## Films that contain nickel: net spin moment per atom and work function

We calculate the net spin moment per atom and work function of 7 films that contain nickel with PW91, using SIESTA 5.4.2, and collect the results in the table below. We use crystal structures that were previously relaxed with PBE.

```
crystal	crystal structure	film	net moment per atom (μB)	work function (eV)
Mn2NiAg(110)	P4/mmm	8.1 Å	2.2	4.034
FeCoNi(11-20)	P3m1	5.0 Å	1.8	3.981
MnCoNi2(110)	Pmmm	8.3 Å	1.7	4.422
Fe2Ni9Pt(0001)	P-3m1	18.6 Å	1.0	4.937
Ni3Pt(111)	Cu3Au type	10.6 Å	0.7	4.955
NiPd(11-20)	R-3m	8.1 Å	0.6	4.432
La2NiS4(100)	I4/mmm	7.0 Å	0.1	4.846
```

Crystals with a larger net spin moment per atom tend to have a smaller work function, although the trend is not strict. Compared with NiPd(11-20), Fe2Ni9Pt(0001) has a larger net spin moment per atom (1.0 μB against 0.6 μB) but a larger work function (4.937 eV against 4.432 eV), contrary to the trend.